## Crystals of four elements, calculated volume per atom and formation energy

Calculations with LDA in SIESTA 5.4.2 were carried out for 19 crystals of four elements. The table lists the resulting volume per atom and formation energy.

| crystal | volume per atom (Å³) | formation energy (eV/atom) |
|---|---|---|
| YSc2InO6 (R3) | 12.203 | −3.48 |
| SrHf2PbO6 (P4_2/mcm) | 13.263 | −3.44 |
| Ba2TaRuO6 (Fm-3m) | 12.771 | −2.99 |
| LiTa2AgO6 (R3) | 11.084 | −2.74 |
| SrCaSn2O6 (P4/mmm) | 13.024 | −2.49 |
| SiGeSn2O8 (I-4m2) | 11.045 | −2.06 |
| ZrTiCN (R3m) | 10.781 | −1.69 |
| NbMoSeS3 (P3m1) | 18.215 | −1.14 |
| VMnPN (Cc) | 10.544 | −0.86 |
| Al2Ga2AsN3 (Cm) | 13.217 | −0.85 |
| TiPtSe2S2 (P2/m) | 19.367 | −0.84 |
| Ti3TaSi3Ge (Pm) | 14.610 | −0.72 |
| CoPd2PtSi4 (Pm) | 13.530 | −0.68 |
| W2Mo2Se7S (P3m1) | 19.286 | −0.67 |
| ReWSn2S8 (P3m1) | 18.886 | −0.46 |
| GaGe2BiSe5 (P3m1) | 23.221 | −0.32 |
| TiWMo2Te8 (P3m1) | 24.617 | −0.26 |
| SnBiSbTe4 (R3m) | 32.011 | −0.21 |
| MoGeSnC (R3m) | 17.198 | 0.59 |

In most cases, the crystals with the higher formation energy also showed the larger volume per atom. Against the tendency, VMnPN shows a higher formation energy than SrHf2PbO6 (−0.86 eV/atom vs. −3.44 eV/atom), while its volume per atom is smaller (10.544 Å³ vs. 13.263 Å³). The largest volume per atom in the table belonged to SnBiSbTe4, at 32.011 Å³, and the smallest to VMnPN, at 10.544 Å³.